In a series of LAMMPS 22 Jul 2025 calculations with EAM, the Poisson's ratio and maximum zone-centre phonon frequency without LO shift were determined for 12 crystals of space group Imm2, and the table summarizes the outcome.

```
crystal   Poisson's ratio  max. phonon at Γ, no LO shift (cm⁻¹)
Ni2PdPt2            0.386                                240.37
FeCoNi              0.344                                265.17
FeCoPd              0.367                                240.28
FeNiPt              0.384                                258.85
Ni3Pd               0.330                                289.57
CoNiCu2             0.294                                298.43
FeNiPd              0.369                                237.59
CoCuAg              0.391                                224.93
CoNi2Pt2            0.373                                269.56
CoPdPt              0.372                                225.65
FeCoPt              0.389                                254.76
Co2NiCu             0.321                                309.29
```

On the whole, the maximum zone-centre phonon frequency without LO shift is lower where the Poisson's ratio is higher, even if not every pair of crystals follows this pattern. One pair that departs from this trend is FeCoPt and CoPdPt. Although the Poisson's ratio of FeCoPt is higher (0.389 compared with 0.372), its maximum zone-centre phonon frequency without LO shift of 254.76 cm⁻¹ is higher than the 225.65 cm⁻¹ found for CoPdPt.